**Calculated bulk modulus, shear modulus, Poisson's ratio and maximum zone-centre phonon frequency without LO shift of crystals of space group Pmn2_1**

For 17 crystals of space group Pmn2_1, the bulk modulus, shear modulus, Poisson's ratio and maximum zone-centre phonon frequency without LO shift were calculated in UPET 0.3.1 with PET-OMat-S, and the table collects the results.

| crystal | bulk modulus (GPa) | shear modulus (GPa) | Poisson's ratio | max. phonon at Γ, no LO shift (cm⁻¹) |
|---|---|---|---|---|
| NiIrGe | 197.1 | 50.2 | 0.3825 | 258 |
| AlNi2As | 129.4 | 41.3 | 0.3558 | 338 |
| InNiPdSb | 90.1 | 29.7 | 0.3517 | 203 |
| GaNi2Sb | 98.0 | 34.0 | 0.3444 | 234 |
| CoPdGe2 | 137.5 | 51.8 | 0.3326 | 270 |
| Li2MgSiS4 | 41.3 | 17.7 | 0.3121 | 518 |
| NiIrGe2 | 145.5 | 63.3 | 0.3101 | 273 |
| Ti2Ag2SiGe | 119.2 | 53.2 | 0.3056 | 337 |
| NiIrSi2 | 185.6 | 83.1 | 0.3051 | 456 |
| TiTaO4 | 182.8 | 83.7 | 0.3014 | 666 |
| Ti2CoNiGe2 | 155.4 | 73.3 | 0.2963 | 304 |
| FeMoAs2 | 135.0 | 67.9 | 0.2846 | 294 |
| Li2MnAlO4 | 81.0 | 42.5 | 0.2769 | 741 |
| CaPbH4 | 36.4 | 19.9 | 0.2687 | 1003 |
| ZrHfC | 164.1 | 93.4 | 0.2609 | 591 |
| RuAsN | 207.0 | 135.1 | 0.2320 | 597 |
| SrCaH4 | 40.7 | 29.9 | 0.2044 | 1081 |

Crystals with a higher bulk modulus mostly had a higher shear modulus as well. A counterexample was NiIrGe compared with Ti2CoNiGe2. Its bulk modulus of 197.1 GPa exceeded the 155.4 GPa of Ti2CoNiGe2, but its shear modulus of 50.2 GPa was lower than the 73.3 GPa of Ti2CoNiGe2. The tendency also failed for GaNi2Sb and Li2MnAlO4. Here GaNi2Sb was the crystal with the higher bulk modulus, 98.0 GPa compared with 81.0 GPa, and still its shear modulus was lower than that of Li2MnAlO4: 34.0 GPa against 42.5 GPa. For bulk modulus, the extremes were RuAsN at 207.0 GPa and CaPbH4 at 36.4 GPa. Taken as a group, the 3 crystals that contain iridium averaged 176.1 GPa in bulk modulus, the remaining ones 115.6 GPa. Whether all of these crystals can be made was not settled by the calculations, and some are known only on paper.